Using CP2K 2026.2 with PBE, the band gap, effective electron mass and effective hole mass were calculated for 11 crystals that contain calcium, and the results are collected in the table below. Before these calculations, the crystal structures were relaxed with PBEsol, which is another method. Unlike the other columns, the mean atomic mass was not calculated in the runs but simply worked out from the formula.

| crystal | structure | band gap (eV) | mean atomic mass (u) | electron mass (mₑ) | hole mass (mₑ) |
|---|---|---|---|---|---|
| SrCaMg2O8 | P-1 | 3.1 | 25 | 1.721 | 1.4 |
| Ca2ZrTiO6 | R3m | 2.9 | 32 | 1.126 | 1.4 |
| Ca5CdO6 | Cm | 2.5 | 34 | 0.432 | 2.1 |
| Ca2TiSnO6 | P4/mmm | 1.8 | 34 | 0.651 | 1.2 |
| CaLi2Ta2O7 | I4/mmm | 2.2 | 44 | 0.436 | 1.6 |
| CaZnCd2O4 | P3m1 | 0.5 | 49 | 0.150 | 0.9 |
| Ca4SbAsO | I4mm | 1.2 | 53 | 0.225 | 0.3 |
| Ca2CrHgS4 | P4/mmm | 0.4 | 58 | 0.398 | 0.1 |
| Ba2Ca3As2O2 | I4/mmm | 1.2 | 64 | 0.509 | 0.9 |
| CaZn2As2 | P-3m1 | 0.5 | 64 | 0.192 | 0.1 |
| CaSnPbCl6 | P312 | 3.0 | 64 | 0.615 | 0.9 |

On the whole, the effective electron mass tends to be larger where the band gap is larger. Ca5CdO6 departs from this tendency: its band gap is larger than that of Ca2TiSnO6 (2.5 eV against 1.8 eV), yet its effective electron mass is smaller (0.432 mₑ against 0.651 mₑ). The 3 crystals that contain arsenic have a mean band gap of 1.0 eV, while the others have a mean band gap of 2.0 eV. Looking at the band gap, the two ends of the range are SrCaMg2O8 with 3.1 eV and Ca2CrHgS4 with 0.4 eV.